Computed effective electron mass, band gap and effective hole mass for crystals of space group C2

The following table contains the effective electron mass, band gap and effective hole mass of 14 crystals of space group C2. These values were obtained by calculation with r2SCAN, run in GPAW 26.7.0.

| crystal | electron mass (mₑ) | band gap (eV) | hole mass (mₑ) |
|---|---|---|---|
| ScAlSi2O7 | 2.285 | 5.15 | 2.51 |
| B3AsO6 | 1.256 | 5.12 | 3.31 |
| GeC3O8 | 0.883 | 5.11 | 2.08 |
| ScInSi2O7 | 0.560 | 4.31 | 2.47 |
| CdGe2SnO7 | 0.270 | 2.59 | 2.27 |
| Zr3Si3N8 | 0.717 | 1.94 | 1.53 |
| In2CdSe2S2 | 0.179 | 1.64 | 0.41 |
| Mg2Cd2HgSe5 | 0.147 | 1.50 | 0.41 |
| In7As2P5 | 0.053 | 0.73 | 0.13 |
| Al2In4Sb3As3 | 0.048 | 0.63 | 0.11 |
| Si8Ge7C | 0.282 | 0.60 | 0.22 |
| Al3GaOs2 | 0.545 | 0.59 | 0.19 |
| In2Ag2Te3S | 0.074 | 0.57 | 0.18 |
| TiSn3Se2S6 | 0.480 | 0.50 | 0.61 |

- The largest effective hole mass in the table was that of B3AsO6 (3.31 mₑ), and the smallest was that of Al2In4Sb3As3 (0.11 mₑ).
- A larger effective electron mass was usually found in the crystals whose effective hole mass was larger.
- This tendency did not hold for CdGe2SnO7 and Al3GaOs2. Although CdGe2SnO7 had the larger effective hole mass (2.27 mₑ against 0.19 mₑ), its effective electron mass of 0.270 mₑ was smaller than the 0.545 mₑ of Al3GaOs2.
- Averaged over the 5 crystals that contain oxygen, the effective hole mass was 2.53 mₑ, and over the remaining ones 0.42 mₑ.
- With almost the same effective hole mass (2.51 mₑ against 2.47 mₑ), ScAlSi2O7 and ScInSi2O7 still differed markedly in effective electron mass (2.285 mₑ against 0.560 mₑ).